## Computed maximum shift of a host atom and defect formation energy for point defects in crystals that contain potassium

The table lists the maximum shift of a host atom and defect formation energy of 13 point defects in crystals that contain potassium, calculated with SevenNet-l3i5 in SevenNet.

```
crystal    crystal structure                                                                       defect  max. shift of a host atom (Å)  defect formation energy (eV)
K3TaNb2O9               P4mm                                   Nb vacancy (site 2 of 2), cell of 29 atoms                          0.282                        15.933
KNbO3                   P4mm                                                  K vacancy, cell of 29 atoms                          0.104                         4.052
K2Na3F5                 R-3m                                    F vacancy (site 2 of 3), cell of 29 atoms                          0.196                         5.023
K2ZrO3                  Pnma                                            He interstitial, cell of 25 atoms                          0.322                         0.390
KInS2                   R-3m                                           In-on-K antisite, cell of 28 atoms                          0.028                         1.914
KAuF4                 I4/mcm                                                  K vacancy, cell of 23 atoms                          0.141                         5.728
KNaCl2                  R-3m                                                  K vacancy, cell of 27 atoms                          0.128                         3.806
K2O             antifluorite                                                  K vacancy, cell of 47 atoms                          0.298                         0.806
RbKAl2F8                Cmmm                                    F vacancy (site 1 of 3), cell of 23 atoms                          0.178                         5.629
RbKBa6                 P-6m2                                   Ba vacancy (site 2 of 2), cell of 23 atoms                          0.205                         0.079
K2ZrSb2S6                P-3                                           S-on-Sb antisite, cell of 33 atoms                          0.337                         1.429
CsKH2F4                 I422  Cs-on-K antisite, +1.6% biaxial strain in the (001) plane, cell of 32 atoms                          0.220                        −0.160
KYSO                    Pmm2                                                  O vacancy, cell of 31 atoms                          0.579                         5.699
```

For these crystals, the defect formation energy and the maximum shift of a host atom appear unrelated. The defect formation energy ranges from −0.160 eV for the Cs-on-K antisite in CsKH2F4 to 15.933 eV for the Nb vacancy in K3TaNb2O9. For the K vacancy in KAuF4 and the O vacancy in KYSO, the defect formation energy is 5.728 eV and 5.699 eV, nearly the same, whereas the maximum shift of a host atom is 0.141 Å and 0.579 Å. The defects are neutral, and their energies refer to atoms exchanged with the pure elements.